# Density of states near the Fermi level and mean nearest-neighbour distance of films with (11-20) faces

Listed are 12 films with (11-20) faces with their density of states near the Fermi level and mean nearest-neighbour distance, all computed at the PBE level in CP2K 2026.2.

| crystal | crystal structure | film | DOS within 0.2 eV of the Fermi level (states/eV per atom) | mean nearest-neighbour distance (Å) |
|---|---|---|---|---|
| TaNbC2(11-20) | P-6m2 | 7.6 Å | 0.4 | 2.1376 |
| CaSi2(11-20) | – | 12 Å, Ca at the surface | 0.2 | 2.6123 |
| Si2As3P5(11-20) | – | 9 Å, Si at the surface | 0.5 | 2.3150 |
| NbVN2(11-20) | P3m1 | 7.8 Å | 0.6 | 1.9177 |
| MoC(11-20) | WC type | 5.8 Å | 0.6 | 2.0995 |
| LuSi2(11-20) | P6/mmm | 8.2 Å | 0.3 | 2.5418 |
| Hf3Ta2W5C5(11-20) | – | 8 Å, Ta at the surface | 0.6 | 2.1113 |
| NiTe(11-20) | – | 8 Å, Te at the surface | 0.8 | 2.5567 |
| SrAlGe(11-20) | P-6m2 | 8.7 Å | 0.5 | 2.8021 |
| Nb2N(11-20) | P-31m | 7.8 Å | 0.7 | 2.1156 |
| Ta3W2C5(11-20) | – | 8 Å, W at the surface | 0.6 | 2.1267 |
| IrRu(11-20) | WC type | 9.6 Å | 1.4 | 2.6186 |

The density of states near the Fermi level shows no clear dependence on the mean nearest-neighbour distance in these data. The density of states near the Fermi level ranges from 0.2 states/eV per atom for CaSi2(11-20) to 1.4 states/eV per atom for IrRu(11-20).

The density of states near the Fermi level averages 0.3 states/eV per atom among the 3 crystals that contain silicon and 0.7 states/eV per atom among the others. Similar mean nearest-neighbour distance does not imply similar density of states near the Fermi level: LuSi2(11-20) and NiTe(11-20) have 2.5418 Å and 2.5567 Å but 0.3 states/eV per atom and 0.8 states/eV per atom.